# Summary of Fermi velocity and volume per atom across crystals of space group P-3m1 that contain gold

For 11 crystals of space group P-3m1 that contain gold, the table lists Fermi velocity and volume per atom. These are calculated values, obtained with PBEsol in VASP. Just to be clear, the mean atomic masses are not computed results but are simply derived from the formulae.

```
crystal,mean Fermi velocity (×10⁵ m/s),mean atomic mass (u),volume per atom (Å³)
AgAuO2,2.69,84.21,13.375
NiAuSn2,7.53,123.27,19.217
CuAuSb2,8.12,126.01,20.949
InAu3,9.51,176.43,18.494
Al2CuAu,9.70,78.62,16.471
Ag2AuSb,9.91,133.62,19.210
CuAuGe2,10.25,101.44,16.991
CuAuSn2,11.36,124.48,20.382
CuAu2,11.51,152.50,15.354
AgAu3,12.61,174.69,16.884
AgAu2,12.80,167.27,16.847
```

The volume per atom is largest for CuAuSb2, at 20.949 Å³, and smallest for AgAuO2, at 13.375 Å³. As far as this table goes, knowing the Fermi velocity of a crystal tells you little about its volume per atom. With a Fermi velocity of 11.36 ×10⁵ m/s, CuAuSn2 is very close to CuAu2 at 11.51 ×10⁵ m/s. Their volume per atom is another matter, at 20.382 Å³ and 15.354 Å³ respectively.